# Computed mean nearest-neighbour distance, formation energy and density for a set of crystals that contain vanadium

The mean nearest-neighbour distance, formation energy and density shown for these 13 crystals that contain vanadium are calculated values, obtained with PET-OMat-S in UPET. The mean atomic mass is not a calculated result. It follows directly from the chemical formula.

```json
[
  {"crystal": "Mg14VGa (Amm2)", "mean atomic mass (u)": 28.8, "mean nearest-neighbour distance (Å)": 3.06, "formation energy (eV/atom)": 0.0541, "density (g/cm³)": 2.2},
  {"crystal": "TiVC2 (P4/mmm)", "mean atomic mass (u)": 30.7, "mean nearest-neighbour distance (Å)": 2.12, "formation energy (eV/atom)": -0.6752, "density (g/cm³)": 5.3},
  {"crystal": "VSi3 (I4/mmm)", "mean atomic mass (u)": 33.8, "mean nearest-neighbour distance (Å)": 2.56, "formation energy (eV/atom)": 0.1127, "density (g/cm³)": 4.3},
  {"crystal": "VFeSi2 (P2_1)", "mean atomic mass (u)": 40.7, "mean nearest-neighbour distance (Å)": 2.32, "formation energy (eV/atom)": -0.4279, "density (g/cm³)": 5.5},
  {"crystal": "V5Si3 (P6_3/mcm)", "mean atomic mass (u)": 42.4, "mean nearest-neighbour distance (Å)": 2.45, "formation energy (eV/atom)": -0.5436, "density (g/cm³)": 5.3},
  {"crystal": "V3Ge (Cu3Au type)", "mean atomic mass (u)": 56.4, "mean nearest-neighbour distance (Å)": 2.68, "formation energy (eV/atom)": -0.2219, "density (g/cm³)": 6.8},
  {"crystal": "VNi4Mo (C2/m)", "mean atomic mass (u)": 63.6, "mean nearest-neighbour distance (Å)": 2.52, "formation energy (eV/atom)": -0.1597, "density (g/cm³)": 8.9},
  {"crystal": "Ta3V2CrC6 (C2/m)", "mean atomic mass (u)": 64.1, "mean nearest-neighbour distance (Å)": 2.14, "formation energy (eV/atom)": -0.4169, "density (g/cm³)": 10.5},
  {"crystal": "VNiPd (Imm2)", "mean atomic mass (u)": 72.0, "mean nearest-neighbour distance (Å)": 2.57, "formation energy (eV/atom)": -0.2219, "density (g/cm³)": 9.2},
  {"crystal": "V2MnCoSb2 (R3m)", "mean atomic mass (u)": 76.5, "mean nearest-neighbour distance (Å)": 2.48, "formation energy (eV/atom)": -0.1557, "density (g/cm³)": 7.7},
  {"crystal": "HfVNi4 (Pmmn)", "mean atomic mass (u)": 77.4, "mean nearest-neighbour distance (Å)": 2.49, "formation energy (eV/atom)": -0.3208, "density (g/cm³)": 10.0},
  {"crystal": "V2FeAu (P4/mmm)", "mean atomic mass (u)": 88.7, "mean nearest-neighbour distance (Å)": 2.46, "formation energy (eV/atom)": 0.0166, "density (g/cm³)": 10.5},
  {"crystal": "VFeBi (half-Heusler)", "mean atomic mass (u)": 105.3, "mean nearest-neighbour distance (Å)": 2.57, "formation energy (eV/atom)": 0.2356, "density (g/cm³)": 10.0}
]
```

Sorting the table by formation energy reveals a broad trend: crystals with a higher formation energy mostly have a larger mean nearest-neighbour distance too. The rule does not hold for every pair. V2FeAu has a higher formation energy than V3Ge (0.0166 eV/atom against -0.2219 eV/atom), yet a smaller mean nearest-neighbour distance (2.46 Å against 2.68 Å). Across the table, mean nearest-neighbour distances run from 2.12 Å for TiVC2 to 3.06 Å for Mg14VGa.